We calculated the Fermi velocity, density and volume per atom of 18 crystals that contain niobium with PBE, using VASP, and collected the results in this table.

```
crystal             mean Fermi velocity (×10⁵ m/s)  density (g/cm³)  volume per atom (Å³)
NbGe2Sn (P3m1)                               2.858              5.3                27.810
YHfNbAl (Pmm2)                               2.706              7.4                21.605
ZrNb2 (I4/mmm)                               3.223              7.7                19.892
TiNb (R-3m)                                  3.918              6.5                17.985
NbGaGeC (R3m)                                6.052              5.9                17.396
TaNbSi2 (P4/mmm)                             5.606              8.0                17.049
NbWMo2 (Cmm2)                                6.851             11.9                16.382
NbCr (R-3m)                                  4.314              7.8                15.360
Nb2SiC (P4/mmm)                              5.656              6.6                14.178
TiNbCo2 (Pmm2)                               2.533              7.8                13.719
NbWC (R3m)                                   4.843             11.9                13.392
NbRuN (P3m1)                                 4.086              8.9                12.934
NbNi3 (Cu3Au type)                           1.537              8.9                12.494
NbAlN2 (P3m1)                                3.059              5.1                12.125
HfNbC2 (P4/mmm)                              7.007             10.3                11.850
ZrNbCN (P4/mmm)                              7.684              7.4                11.797
NbWC2 (Pmm2)                                 3.612             11.3                11.057
NbCrCN (P3m1)                                2.582              7.3                 9.754
```

There is no clear connection between the Fermi velocity and the density for these crystals. The mean Fermi velocity is 5.348 ×10⁵ m/s across the 7 crystals that contain carbon, compared with 3.699 ×10⁵ m/s across the others. Among these, ZrNbCN has the highest Fermi velocity (7.684 ×10⁵ m/s) and NbNi3 has the lowest Fermi velocity (1.537 ×10⁵ m/s).